We calculated the maximum gap near the Fermi level, maximum shift of a host atom and outward shift of the neighbours of 10 point defects in crystals that contain antimony with PBEsol. The calculations used the unnamed code. The table gives the results.

```
crystal     crystal structure                                                            defect  max. gap near the Fermi level (eV)  max. shift of a host atom (Å)  mean outward shift of neighbours (Å)
KBi2SbO6                   R3                        Bi vacancy (site 1 of 2), cell of 39 atoms                                1.58                            1.0                                 0.295
Sb4Te3S3                    –  S-on-Sb antisite (next to 2 S and 4 Te), sheet, cell of 20 atoms                                0.99                            1.1                                 0.217
Al2SbP                   P3m1                                Sb-on-P antisite, cell of 36 atoms                                0.32                            0.2                                 0.204
Hf2AlPt2Sb              I-42d                               Sb-on-Al antisite, cell of 24 atoms                                0.98                            0.1                                 0.071
Sb4Te2SeS3                  –          Te-on-Sb antisite (site 1 of 4), sheet, cell of 20 atoms                                0.28                            0.3                                 0.053
Bi4Sb2Te9                   –         Bi-on-Te antisite (next to 3 Bi), sheet, cell of 30 atoms                                0.66                            0.1                                -0.095
Ti2InPt2Sb              I-42d                                      Pt vacancy, cell of 23 atoms                                0.37                            0.2                                -0.108
InSbSe3                     –                Se vacancy (next to 3 Sb), sheet, cell of 34 atoms                                0.32                            0.1                                -0.115
Al3SbAsP                   Cm         Al vacancy (next to 1 As, 1 P and 2 Sb), cell of 53 atoms                                0.20                            0.5                                -0.254
Al3In4Sb7                  Cm                        Al vacancy (site 1 of 3), cell of 41 atoms                                0.31                            0.4                                -0.362
```

The outward shift of the neighbours is largest for the Bi vacancy in KBi2SbO6, at 0.295 Å, and smallest for the Al vacancy in Al3In4Sb7, at -0.362 Å. The outward shift of the neighbours largely follows the maximum gap near the Fermi level. Crystals with a larger maximum gap near the Fermi level mostly show a larger outward shift of the neighbours.

An exception is the Bi-on-Te antisite in Bi4Sb2Te9. Its maximum gap near the Fermi level of 0.66 eV is larger than the 0.32 eV of the Sb-on-P antisite in Al2SbP. Its outward shift of the neighbours of -0.095 Å is smaller than the 0.204 Å of the Sb-on-P antisite in Al2SbP. The Se vacancy in InSbSe3 and the Te-on-Sb antisite in Sb4Te2SeS3 form another counterexample. The maximum gap near the Fermi level of the Se vacancy in InSbSe3 is larger (0.32 eV against 0.28 eV), while its outward shift of the neighbours is smaller (-0.115 Å against 0.053 Å). The mean outward shift of the neighbours is -0.195 Å among the 3 crystals that contain indium and 0.070 Å among the remaining ones.